### Table of minimum direct gap and mean nearest-neighbour distance for crystals of space group I4mm

Below are 9 crystals of space group I4mm with their minimum direct gap and mean nearest-neighbour distance. The values come from calculations with r2SCAN, run in VASP 6.6.1. The column for mean atomic mass follows directly from each formula.

```
crystal     mean atomic mass (u)  minimum direct gap (eV)  mean nearest-neighbour distance (Å)
K2SnI4BrCl                 91.10                     0.80                               2.9768
Cs2NiBrCl5                 64.63                     0.74                               2.5665
Ba3HfSnO7                  68.43                     3.82                               2.2384
Ba3HfGeO7                  64.59                     3.34                               2.1732
BaTiPbO4                   65.20                     2.48                               2.1574
BaLaAlO4                   52.46                     3.26                               2.1292
CaLaScO4                   41.13                     2.86                               2.0290
LaMgScO4                   38.88                     3.34                               1.9814
ZrMoO5                     38.17                     1.24                               1.8616
```

The mean nearest-neighbour distance is largest for K2SnI4BrCl (2.9768 Å) and smallest for ZrMoO5 (1.8616 Å). Crystals with a higher mean atomic mass mostly have a larger mean nearest-neighbour distance. Compare Ba3HfSnO7 and Cs2NiBrCl5. Ba3HfSnO7 has a higher mean atomic mass, 68.43 u against 64.63 u. Yet its mean nearest-neighbour distance is smaller, 2.2384 Å against 2.5665 Å.